Crystals of four elements: band gaps

For 11 crystals of four elements I calculated the band gaps with HSE06@PBE, running the calculations in GPAW 26.7.0. The table lists the results. Before these calculations, the crystal structures were relaxed with PBE. The mean atomic mass follows from the chemical formula alone, so it is not a computed result.

```
crystal     structure  band gap (eV)  mean atomic mass (u)
CsZr2BiO6      P4/mmm            3.4                 62.03
CsCdIF2          Pmmm            3.1                 82.04
Ba2TaAlO6      P4/mmm            2.8                 57.86
BaCaSn2O6      P4/mmm            2.6                 51.08
BaSn2PbO6        Pmm2            2.2                 67.79
Al2Ga2As3P         Cm            1.6                 56.14
Cs2GePbI6      P4/mmm            1.3                130.71
Cs2Mg2BiSb       P4mm            1.2                107.53
CsZr2InO6      P4/mmm            1.2                 52.62
Al5GaSb5P          Pm            1.0                 70.37
GeSnSb4S8          Cm            0.7                 66.78
```

Across this table, the band gap shows no clear dependence on the mean atomic mass. BaSn2PbO6 and GeSnSb4S8 have nearly the same mean atomic mass (67.79 u and 66.78 u), but clearly different band gap: 2.2 eV against 0.7 eV. In this table CsZr2BiO6 reaches the largest band gap, 3.4 eV, while GeSnSb4S8 has the smallest band gap, 0.7 eV. I split the table into the 3 crystals that contain antimony and the others. The mean band gap is 1.0 eV for the first group and 2.3 eV for the second.